## Table of calculated electron affinity and band gap for films with (11-20) faces

For 7 films with (11-20) faces, the electron affinity and band gap were calculated with PBE. The calculations were performed with VASP, and the results are collected in the table.

| crystal | crystal structure | film | electron affinity (eV) | band gap (eV) |
|---|---|---|---|---|
| AlP(11-20) | wurtzite | 11.7 Å | 3.881 | 1.882 |
| AlAs(11-20) | wurtzite | 16.2 Å | 3.787 | 1.522 |
| CdHgS2(11-20) | R3m | 10.5 Å | 4.786 | 0.974 |
| AlGa4As5(11-20) | R3m | 8.1 Å | 3.957 | 1.078 |
| Cs2O(11-20) | R-3m | 12.8 Å | 1.494 | 0.561 |
| Y2ScAlN4(11-20) | R3m | 6.6 Å | 1.999 | 1.218 |
| MgZn3Te2S2(11-20) | P3m1 | 10.4 Å | 3.580 | 1.712 |

Of the crystals listed, AlP(11-20) has the largest band gap (1.882 eV) and Cs2O(11-20) the smallest band gap (0.561 eV). For the crystals in the table, the band gap gives no clear indication of the electron affinity.